This table collects the calculated band gap, elastic constant C33, elastic constant C13 and Debye temperature of 8 crystals of three elements. VASP serves for all calculations, which use PW91.

```
crystal,structure,band gap (eV),C33 (GPa),C13 (GPa),elastic Debye temperature (K)
AlGa2As3,I-4m2,0.6,100.2,44.64,342.9
SiSn2Pb,P-4m2,0.0,57.5,29.37,186.2
Si6GeSn,R3m,0.2,156.2,34.20,460.5
Si7Ge8Sn,P-4m2,0.3,121.6,44.72,410.4
AlB2As3,I-4m2,0.7,203.7,59.43,524.2
AlB2N3,I-4m2,3.3,595.0,163.05,1365.0
HfSiC2,P-4m2,0.0,275.4,122.51,352.2
Mg2AsH,P4/mmm,0.0,153.9,16.67,455.7
```

A higher elastic constant C33 mostly goes with a higher Debye temperature in this set. Compared with Si6GeSn, HfSiC2 has a higher elastic constant C33 (275.4 GPa against 156.2 GPa), yet a lower Debye temperature (352.2 K against 460.5 K), contrary to the trend. The highest Debye temperature belongs to AlB2N3 (1365.0 K) and the lowest Debye temperature to SiSn2Pb (186.2 K). We split the table into the 3 crystals that contain aluminium and the others. Their mean Debye temperature is 744.0 K and 373.0 K, respectively.